The table below holds calculated values of minimum direct gap and electron affinity for 14 films that contain sulfur. All of them come from PBE runs in VASP.

```
crystal,crystal structure,film,minimum direct gap (eV),electron affinity (eV)
NiPt3S4(110),Pmmm,9.0 Å,0.29,5.125
Ga2CS(11-20),R3m,5.3 Å,0.50,4.418
CuInS2(110),I-42d,7.9 Å,0.69,4.418
CdPb3S4(11-20),R-3m,10.4 Å,0.80,3.997
Al2CS(11-20),R3m,6.9 Å,1.16,3.703
CdHg4S5(100),I-4m2,4.2 Å,1.32,4.351
ZnHgTeS(11-20),P3m1,6.5 Å,1.39,4.240
ZnCd3Se2S2(010),Cm,8.4 Å,1.59,4.249
Cd3Hg2SeS4(11-20),R3m,4.2 Å,1.66,4.106
Cd2SeS(11-20),P3m1,8.6 Å,1.68,4.298
Ba2S3(110),I4_1md,6.5 Å,1.71,2.282
Mg5Te2S3(100),I-4m2,6.4 Å,1.92,3.256
ZnS(11-20),P6_3mc,9.6 Å,2.48,3.660
KLuS2(11-20),R-3m,4.0 Å,2.92,2.441
```

In most pairs of crystals, the one with the larger electron affinity has the smaller minimum direct gap. Compare Cd2SeS(11-20) with Al2CS(11-20): Cd2SeS(11-20) has the larger electron affinity (4.298 eV versus 3.703 eV) but the larger minimum direct gap (1.68 eV versus 1.16 eV). A further counterexample comes from ZnCd3Se2S2(010) and CdPb3S4(11-20). The electron affinity of ZnCd3Se2S2(010) (4.249 eV) exceeds that of CdPb3S4(11-20) (3.997 eV), yet ZnCd3Se2S2(010) has a minimum direct gap of 1.59 eV, which is larger than the 0.80 eV of CdPb3S4(11-20).